Crystals of three elements and their mean nearest-neighbour distance, bulk modulus, elastic constant C13 and formation energy

The mean nearest-neighbour distance, bulk modulus, elastic constant C13 and formation energy of 18 crystals of three elements are given below. Each value is a calculated result. The calculations used MACE-MPA-0 in MACE.

```
crystal	structure	mean nearest-neighbour distance (Å)	bulk modulus (GPa)	C13 (GPa)	formation energy (eV/atom)
ZrNb2H4	I4_1/a	1.99	178.7	135.18	-0.4105
Sn2PbO4	P4_2/mbc	2.20	41.7	30.57	-1.2790
Y2Sc3N5	I4/mmm	2.26	181.3	92.70	-1.8110
Zr3HfN4	I4/mmm	2.28	257.9	139.54	-1.7631
LuBiO3	P3m1	2.29	143.7	106.65	-2.5134
Zr4AlN3	P6_3/mmc	2.37	174.4	125.66	-1.3904
Al2Co2Cu	P3m1	2.40	124.9	60.70	-0.1747
Si2Ge3Pb	I-4m2	2.48	51.7	41.42	0.1557
Fe2SbSe	P-6m2	2.51	76.1	59.94	0.0291
TaNbP2	P-6m2	2.52	186.6	127.23	-0.9199
Ta2NbCo9	P4/mmm	2.58	238.7	187.45	-0.2107
Ta2Al3Ni	R-3m	2.59	188.2	106.66	-0.4536
In2Ni3Ag	P6/mmm	2.64	93.8	55.97	0.0339
In4NiAg	I422	2.84	59.0	41.65	-0.0355
Ta3SnTe6	P6_3/mcm	2.85	34.2	20.67	-0.2663
SrCaCl4	R-3m	2.94	39.5	35.07	-2.5427
AuRhBi4	I422	3.04	71.0	61.65	-0.0349
GdPtSn2	P4/mmm	3.17	81.8	65.91	-0.6209
```

The highest bulk modulus belongs to Zr3HfN4, with 257.9 GPa. The lowest belongs to Ta3SnTe6, with 34.2 GPa. Crystals with a higher elastic constant C13 mostly have a higher bulk modulus as well. This is a tendency, not a strict rule. ZrNb2H4 and Ta2Al3Ni go against this tendency. ZrNb2H4 has the higher elastic constant C13, 135.18 GPa against 106.66 GPa. Yet its bulk modulus is lower, 178.7 GPa against 188.2 GPa. Consider the 3 crystals that contain nitrogen. On average their bulk modulus is 204.5 GPa. The other crystals average 107.3 GPa.